Listed here are formation energy, minimum optical phonon frequency and maximum zone-centre phonon frequency without LO shift for 17 crystals of space group R3m. They were obtained from calculations with SevenNet 0.13.0 at the SevenNet-0 level.

```
crystal      formation energy (eV/atom)  min. optical phonon at Γ (cm⁻¹)  max. phonon at Γ, no LO shift (cm⁻¹)
HfTiPb2O6                       -2.4678                           -62.20                                   773
K5AuCO                          -0.0210                            18.20                                   507
Al2Ga5SbAs6                     -0.3392                            25.81                                   330
In7Ni4Sb                        -0.1687                            35.43                                   171
Si3SnC4                          0.8900                            41.56                                   866
CoNi2RuSi8                      -0.4193                            41.69                                   376
Sc2Zn2CdO6                      -2.2752                            46.19                                   609
MgSnAs2                         -0.2887                            54.64                                   273
TaSi7C8                         -0.2445                            60.13                                   826
AlInSbP                         -0.2360                            62.64                                   401
In2CS                            0.2524                            65.35                                   580
Sr2ClF3                         -3.5480                            69.69                                   315
Al2CuAg                         -0.0465                            73.05                                   384
Li2Cd2PN                        -0.1520                            74.67                                   373
YSc2Al2N5                       -1.4842                            81.23                                   681
SmYO2F2                         -3.8415                           109.00                                   444
ZrCrCN                          -0.6841                           110.30                                   573
```

Of the crystals listed, Si3SnC4 has the highest formation energy, at 0.8900 eV/atom, and SmYO2F2 the lowest, at -3.8415 eV/atom. Sorting the crystals by minimum optical phonon frequency gives no systematic ordering of the formation energy. The 4 crystals that contain oxygen have a mean formation energy of -2.1514 eV/atom. For the others the mean is -0.4976 eV/atom. A similar minimum optical phonon frequency does not imply a similar formation energy: SmYO2F2 and ZrCrCN have minimum optical phonon frequencies of 109.00 cm⁻¹ and 110.30 cm⁻¹, but formation energies of -3.8415 eV/atom and -0.6841 eV/atom. Where the table lists a negative phonon frequency, that frequency is imaginary, and the corresponding structure is not stable in this form.